**Computed elastic constant C44 and lattice parameter a of crystals of space group P3m1 that contain sulfur**

We calculated the elastic constant C44 and lattice parameter a of 10 crystals of space group P3m1 that contain sulfur with r2SCAN. The calculations were run in the unnamed plane-wave code, and the results are collected in the table below.

| crystal | C44 (GPa) | a (Å) |
|---|---|---|
| Hg3TeSeS | 11.5 | 4.40 |
| Cd3TeSeS | 12.7 | 4.38 |
| Hg3TeS2 | 10.5 | 4.34 |
| Ca2CdHgS4 | 4.9 | 4.32 |
| Cd5HgSe3S3 | 13.5 | 4.25 |
| CdHg2S3 | 13.3 | 4.18 |
| Zn4SeS3 | 28.1 | 3.86 |
| Zn5CdS6 | 24.9 | 3.85 |
| Be2CdHgS4 | 25.1 | 3.76 |
| Zn5CdS3O3 | 19.7 | 3.59 |

Broadly, the elastic constant C44 moves against the lattice parameter a: a larger lattice parameter a mostly goes with a lower elastic constant C44. One exception is Zn4SeS3. Its lattice parameter a is larger than that of Zn5CdS3O3 (3.86 Å against 3.59 Å), yet its elastic constant C44 is higher (28.1 GPa against 19.7 GPa). Of the crystals listed, 3 contain zinc. Their mean lattice parameter a is 3.77 Å, while that of the others is 4.23 Å. The lattice parameter a ranges from 3.59 Å for Zn5CdS3O3 to 4.40 Å for Hg3TeSeS.